Below are the minimum optical phonon frequency and shear modulus of 8 crystals of space group P2_1/m. All values were calculated at the rVV10 level with the unnamed code.

```
crystal   min. optical phonon at Γ (cm⁻¹)  shear modulus (GPa)
WMoO6                               43.71                   48
MoO3                                91.94                   43
WMoTeS3                             21.12                   31
ReWTeS3                             18.92                   27
HfIn2Se3                            34.90                   14
Sn3Se3S                             27.82                   14
WSnTeS3                             16.84                    9
PbH9C3I                            -67.67                    5
```

Of the crystals listed, MoO3 has the highest minimum optical phonon frequency, at 91.94 cm⁻¹, while PbH9C3I has the lowest, at -67.67 cm⁻¹. On the whole, the shear modulus follows the minimum optical phonon frequency: where the minimum optical phonon frequency is higher, the shear modulus is usually higher too. Compare HfIn2Se3 with WMoTeS3. The minimum optical phonon frequency is 34.90 cm⁻¹ for HfIn2Se3 and 21.12 cm⁻¹ for WMoTeS3, so it is higher for HfIn2Se3, yet the shear modulus of HfIn2Se3, 14 GPa, is lower than the 31 GPa of WMoTeS3.

The negative frequencies in this table are imaginary frequencies written in the usual way, and they show that the structure is unstable in this particular form.